We start with a table of 8 crystals that contain nitrogen. Its columns show the mean nearest-neighbour distance and minimum direct gap, each calculated with VASP at the PBEsol level.

| crystal | structure | mean nearest-neighbour distance (Å) | minimum direct gap (eV) |
|---|---|---|---|
| MgCN2 | I-42d | 1.4326 | 4.3 |
| Al3InB2N6 | P1 | 1.7122 | 3.4 |
| YAl2GaN4 | Cm | 1.9392 | 2.7 |
| Sc4GaN5 | R3m | 2.0490 | 2.5 |
| YGa4BN6 | P3m1 | 1.8774 | 1.8 |
| Mg3AsN | Pnma | 2.2473 | 1.5 |
| LuZrNO2 | Pmma | 2.0766 | 1.1 |
| Sb4N3F3 | C2/m | 2.1859 | 0.3 |

Broadly speaking, where the minimum direct gap is larger, the mean nearest-neighbour distance is smaller. Not every pair follows this. The mean nearest-neighbour distance of YAl2GaN4 (1.9392 Å) is larger than that of YGa4BN6 (1.8774 Å), even though YAl2GaN4 has a larger minimum direct gap, 2.7 eV against 1.8 eV. The largest mean nearest-neighbour distance in this table is that of Mg3AsN, 2.2473 Å, while the smallest is that of MgCN2, 1.4326 Å.